Calculations with r2SCAN+rVV10 in the unnamed code give the change in volume per atom, distance to the site's neighbours and maximum gap near the Fermi level of the 11 point defects in crystals that contain boron collected in the table.

```
crystal,crystal structure,defect,change in volume (%),mean distance to neighbours (Å),max. gap near the Fermi level (eV)
AlB2PN2,Cm,12.5% O,-3.78,1.422,0.860
BP,R3m,"C-doped, cell of 50 atoms",-2.19,1.552,0.965
Mg3BN3,P6_3/mmc,"Ga-doped, cell of 56 atoms",1.53,1.731,1.561
BN,P6_3/mmc,12.5% Ga,-0.16,1.777,2.644
AgBC4N4,P-43m,"Ga-doped, cell of 40 atoms",5.31,1.944,4.424
B,R-3m,"Mn-doped, cell of 48 atoms",0.35,2.080,0.580
AlBO3,R-3c,"Sn-doped, cell of 40 atoms",5.47,2.180,3.597
BaBBiS4,P-1,"Zn-doped, cell of 42 atoms",0.42,2.193,1.912
Ga3B4P7,I-4m2,16.7% Ge,-0.32,2.301,0.266
AlBAs2,P-4m2,6.25% Si,1.50,2.396,0.895
CuBSe2,I-42d,"Cd-doped, cell of 40 atoms",1.95,2.572,1.612
```

- As a rule, though not always, the crystals whose maximum gap near the Fermi level is larger are also those whose change in volume per atom is larger.
- An exception is C-doped BP: its maximum gap near the Fermi level is larger than that of Mn-doped B (0.965 eV against 0.580 eV), yet its change in volume per atom is smaller (-2.19 % against 0.35 %).
- Among the crystals listed, 3 contain phosphorus. Their maximum gap near the Fermi level averages 0.697 eV, compared with 2.153 eV for the others.
- Looking down the column for maximum gap near the Fermi level, we find the largest value for Ga-doped AgBC4N4 (4.424 eV) and the smallest for Ga3B4P7 with 16.7% Ge (0.266 eV).